**Debye temperature and longitudinal speed of sound of crystals that contain chromium**

The table lists the Debye temperature and longitudinal speed of sound of 9 crystals that contain chromium, calculated with PET-OMat-S in UPET 0.3.1.

| crystal | structure | elastic Debye temperature (K) | longitudinal speed of sound (km/s) |
|---|---|---|---|
| CrH2 | fluorite | 430.6 | 6.186 |
| Mn3CrCo4Ge4 | C2/m | 389.6 | 5.238 |
| Ti2NbVCr2N6 | P3m1 | 694.5 | 8.163 |
| CrFeB8 | C2/m | 1178.6 | 11.226 |
| Mg2CrMoN4 | P-6m2 | 874.7 | 9.082 |
| Cr6GeSn | P-3m1 | 409.6 | 5.697 |
| VCrB2 | C2/m | 969.6 | 9.699 |
| Ca2TiCrO6 | P4/mmm | 615.4 | 8.118 |
| HfCr2N3 | I4/mmm | 511.1 | 6.087 |

Crystals with a higher longitudinal speed of sound tend to have a higher Debye temperature as well. A departure from this pattern appears for CrH2 and HfCr2N3. The longitudinal speed of sound is higher for CrH2 (6.186 km/s) than for HfCr2N3 (6.087 km/s), yet the Debye temperature is lower for CrH2 (430.6 K) than for HfCr2N3 (511.1 K). The longitudinal speed of sound is highest for CrFeB8 and lowest for Mn3CrCo4Ge4.